Crystals of space group Amm2 that contain antimony: formation energy, lattice parameter b and lattice parameter a

The table lists the formation energy, lattice parameter b and lattice parameter a of 9 crystals of space group Amm2 that contain antimony, calculated with PBE+D3(BJ) in CP2K.

| crystal | formation energy (eV/atom) | b (Å) | a (Å) |
|---|---|---|---|
| B4Sb3As | 0.3427 | 7.2658 | 3.63 |
| Ga4Sb3As | -0.1495 | 8.5517 | 4.28 |
| Al4Sb3As | -0.1604 | 8.5518 | 4.27 |
| GaIn3Sb2P2 | -0.0878 | 8.7094 | 4.31 |
| Ga2In2Sb3As | -0.0891 | 8.8560 | 4.40 |
| Al2In2Sb3As | -0.1004 | 8.8572 | 4.40 |
| AlGaIn2Sb3As | -0.0885 | 8.8611 | 4.41 |
| In4Sb3As | -0.0780 | 9.1422 | 4.57 |
| GaIn3Sb4 | -0.0542 | 9.1642 | 4.56 |

In4Sb3As has the largest lattice parameter a, at 4.57 Å. B4Sb3As has the smallest, at 3.63 Å. Crystals with a larger lattice parameter a mostly have a larger lattice parameter b as well.

Compare Ga4Sb3As and Al4Sb3As: the lattice parameter a of Ga4Sb3As is larger (4.28 Å against 4.27 Å), while its lattice parameter b of 8.5517 Å is smaller than the 8.5518 Å of Al4Sb3As. The series B4Sb3As 3.63 Å, Al4Sb3As 4.27 Å, Ga4Sb3As 4.28 Å, In4Sb3As 4.57 Å shows the lattice parameter a increasing with each heavier element of the group. Crystals that contain indium (6 of them) average 4.44 Å in lattice parameter a, compared with 4.06 Å for the remaining entries. These calculations say nothing about whether each crystal can be made. Some of them have never been more than hypothetical.